For 8 crystals that contain titanium, the minimum optical phonon frequency, mean nearest-neighbour distance and maximum zone-centre phonon frequency without LO shift given here were obtained from calculations with PBE, performed in Quantum ESPRESSO. Of the quantities listed, the mean atomic mass alone is taken from the formula and not from the calculations.

| crystal | structure | min. optical phonon at Γ (cm⁻¹) | mean atomic mass (u) | mean nearest-neighbour distance (Å) | max. phonon at Γ, no LO shift (cm⁻¹) |
|---|---|---|---|---|---|
| MgTiO3 | P4mm | 103 | 24 | 1.883 | 820.2 |
| TiGeO3 | cubic perovskite | -239 | 34 | 2.099 | 540.5 |
| HfTiPb2O6 | Fm-3m | -127 | 74 | 2.167 | 799.0 |
| HfTi2CN2 | P-3m1 | 125 | 52 | 2.178 | 605.4 |
| TiSi | Cmmm | 122 | 38 | 2.640 | 352.9 |
| TiPtSn | half-Heusler | 176 | 121 | 2.696 | 206.9 |
| TiCu | WC type | 117 | 56 | 2.704 | 238.5 |
| TiNbRu2 | Heusler | 171 | 86 | 2.711 | 210.2 |

In general, the mean nearest-neighbour distance tends to be smaller where the maximum zone-centre phonon frequency without LO shift is higher. HfTiPb2O6 and TiGeO3 do not follow the tendency. The maximum zone-centre phonon frequency without LO shift is 799.0 cm⁻¹ for HfTiPb2O6 and 540.5 cm⁻¹ for TiGeO3, so higher for HfTiPb2O6, while the mean nearest-neighbour distance of HfTiPb2O6 (2.167 Å) is larger than that of TiGeO3 (2.099 Å). The values of the mean nearest-neighbour distance span the interval between 1.883 Å, found for MgTiO3, and 2.711 Å, found for TiNbRu2.

By convention, imaginary phonon frequencies are listed in the table as negative numbers. Their presence means that the crystal is unstable in the form considered.